Below are 9 films that contain indium. For each one, the table shows the electron affinity and ionisation energy that come out of our PBE calculations in Quantum ESPRESSO. We don't relax the structures in these runs. That step uses PBEsol, a different method, and happens first.

```
crystal	crystal structure	film	electron affinity (eV)	ionisation energy (eV)
InTlS2(11-20)	R-3m	7.7 Å	4.43	5.5
AlGaInN3(010)	Cm	14.7 Å	3.96	5.2
Ga3InO6(100)	–	12 Å, In at the surface	4.48	6.7
In2BN3(110)	–	11 Å, B at the surface	5.82	6.0
ScInN2(110)	P4/mmm	11.4 Å	3.68	3.8
Al2InN3(10-10)	–	8 Å, In at the surface	4.18	4.7
GaInSb2(11-20)	P3m1	8.9 Å	3.79	4.7
InBP2(11-20)	R3m	7.3 Å	4.40	5.0
AlInAsP(11-20)	R3m	8.1 Å	4.00	5.3
```

When the electron affinity goes up, the ionisation energy mostly goes up with it. Al2InN3(10-10) breaks this: its electron affinity is 4.18 eV against 3.96 eV for AlGaInN3(010), so it has the larger electron affinity, yet its ionisation energy of 4.7 eV is lower than the 5.2 eV of AlGaInN3(010).